# Maximum shift of a host atom, outward shift of the neighbours and maximum gap near the Fermi level for a set of point defects in crystals that contain lithium

Calculations with PBE in VASP 6.6.1 give the maximum shift of a host atom, outward shift of the neighbours and maximum gap near the Fermi level of the 10 point defects in crystals that contain lithium listed here.

| crystal | crystal structure | defect | max. shift of a host atom (Å) | mean outward shift of neighbours (Å) | max. gap near the Fermi level (eV) |
|---|---|---|---|---|---|
| LiSn2SbO6 | R3 | Sn vacancy (site 1 of 2), cell of 29 atoms | 2.935 | 0.221 | 0.2 |
| LiTi2BiO6 | Pmm2 | O vacancy (next to 2 Li and 2 Ti), cell of 29 atoms | 0.291 | 0.106 | 2.6 |
| LiF | I4/mmm | F vacancy, +0.5% biaxial strain in the (001) plane, cell of 31 atoms | 0.043 | 0.041 | 5.8 |
| LiTaO3 | R3c | Ta-on-Li antisite, cell of 40 atoms | 0.178 | 0.005 | 2.7 |
| LiHO | – | Li vacancy, sheet, cell of 23 atoms | 1.332 | -0.047 | 3.5 |
| LiCuO | C2/m | O vacancy (next to 3 Cu and 1 Li), cell of 23 atoms | 0.392 | -0.191 | 1.5 |
| LiAl5S8 | F-43m | S vacancy (next to 3 Al and 1 Li), cell of 27 atoms | 0.604 | -0.255 | 1.0 |
| Li3VO4 | Pmn2_1 | Li-on-V antisite, cell of 32 atoms | 1.586 | -0.293 | 2.3 |
| LiHF2 | R-3m | F vacancy, −2% biaxial strain in the (0001) plane, cell of 31 atoms | 0.521 | -0.521 | 2.5 |
| Li3SbTe4 | P-43m | Sb vacancy, cell of 31 atoms | 2.435 | -0.653 | 0.8 |

The largest maximum gap near the Fermi level in the table belongs to the F vacancy in LiF (5.8 eV), the smallest to the Sn vacancy in LiSn2SbO6 (0.2 eV). As a rule, a larger maximum gap near the Fermi level goes with a smaller maximum shift of a host atom, though the pattern is not strict. The trend does not hold everywhere. Compared with the O vacancy in LiCuO, the Li vacancy in LiHO has a larger maximum gap near the Fermi level (3.5 eV against 1.5 eV), but its maximum shift of a host atom is larger (1.332 Å against 0.392 Å).